### Table of lattice parameter a and longitudinal speed of sound for crystals of space group P3m1 that contain arsenic

The table below lists the lattice parameter a and longitudinal speed of sound of 13 crystals of space group P3m1 that contain arsenic, as calculated with SevenNet-0 in SevenNet.

| crystal | a (Å) | longitudinal speed of sound (km/s) |
|---|---|---|
| CoNiAsP | 3.467 | 5.3 |
| Al3AsP2 | 3.942 | 6.8 |
| ZnInNiAs | 4.020 | 3.7 |
| Al3SbAs2 | 4.151 | 4.9 |
| AlTlAsP | 4.155 | 4.0 |
| AlGaInAs3 | 4.161 | 4.2 |
| AlIn2AsP2 | 4.162 | 4.4 |
| Ga3SbAs2 | 4.163 | 3.7 |
| EuZn2AsP | 4.170 | 3.8 |
| In2AsP | 4.279 | 4.1 |
| In4As3P | 4.322 | 3.6 |
| AlIn2SbAs2 | 4.341 | 3.7 |
| In3SbAs2 | 4.482 | 3.3 |

The largest lattice parameter a is found for In3SbAs2 and the smallest for CoNiAsP. As the longitudinal speed of sound increases, the lattice parameter a mostly decreases. An exception is AlIn2AsP2. Its longitudinal speed of sound of 4.4 km/s exceeds the 3.7 km/s of ZnInNiAs, but its lattice parameter a, 4.162 Å, is larger than that of ZnInNiAs, 4.020 Å. The tendency is also not followed by In2AsP and Ga3SbAs2. In this pair it is In2AsP that has the higher longitudinal speed of sound, at 4.1 km/s compared with 3.7 km/s for Ga3SbAs2. Its lattice parameter a, however, is larger, amounting to 4.279 Å as against 4.163 Å. Separating the 7 crystals that contain indium from the others gives mean lattice parameters a of 4.252 Å and 4.008 Å, respectively.